## Results for films with (0001) faces: work function and density of states near the Fermi level

With VASP, the work function and density of states near the Fermi level were computed at the r2SCAN level for 9 films with (0001) faces, which are collected in the following table. The crystal structures used here had been relaxed beforehand with PBEsol.

| crystal | crystal structure | film | work function (eV) | DOS within 0.2 eV of the Fermi level (states/eV per atom) |
|---|---|---|---|---|
| La(0001) | P6_3/mmc | 8.8 Å | 3.2 | 1.70 |
| Li(0001) | – | 15 Å, Li at the surface | 3.3 | 0.48 |
| Nb2WMo2(0001) | R-3m | 4.6 Å | 3.5 | 1.06 |
| NbSi2(0001) | P6_422 | 6.6 Å | 4.1 | 0.80 |
| VSi2(0001) | P6_222 | 4.2 Å | 4.3 | 0.71 |
| InC(0001) | P6_3/mmc | 5.0 Å | 4.5 | 0.63 |
| Ru3Mo(0001) | P6_3/mmc | 4.3 Å | 4.9 | 1.08 |
| Ru(0001) | – | 13 Å, Ru at the surface | 5.0 | 0.95 |
| Co2Ni(0001) | CdI2 type | 12.0 Å | 5.2 | 1.06 |

Of all entries, Co2Ni(0001) has the largest work function, at 5.2 eV, and La(0001) the smallest, at 3.2 eV. The density of states near the Fermi level and the work function appear to be unrelated for the crystals listed here. Nb2WMo2(0001) and Ru3Mo(0001) have nearly the same density of states near the Fermi level (1.06 states/eV per atom and 1.08 states/eV per atom), but clearly different values of the work function (3.5 eV and 4.9 eV).